All entries in the table below, the minimum direct gap and effective hole mass of 6 crystals of space group P4/m that contain oxygen, are results of calculations with r2SCAN performed in VASP 6.6.1. These calculations start from structures previously relaxed with PBEsol.

| crystal | minimum direct gap (eV) | hole mass (mₑ) |
|---|---|---|
| Sr2HfTiO6 | 3.2 | 1.251 |
| Li2TaNbO6 | 2.8 | 1.753 |
| Sr2HfSnO6 | 4.8 | 1.138 |
| Sr2HfPbO6 | 2.2 | 1.349 |
| Li2HfWO6 | 2.6 | 1.784 |
| Sr2ZrHfO6 | 4.2 | 1.240 |

The effective hole mass and the minimum direct gap broadly run against each other: where the effective hole mass is larger, the minimum direct gap is usually smaller. The tendency breaks down for Li2TaNbO6 and Sr2HfPbO6: Li2TaNbO6 has the larger effective hole mass of the two (1.753 mₑ against 1.349 mₑ), yet its minimum direct gap (2.8 eV) is larger than that of Sr2HfPbO6 (2.2 eV). The minimum direct gap spans a range from 2.2 eV for Sr2HfPbO6 to 4.8 eV for Sr2HfSnO6.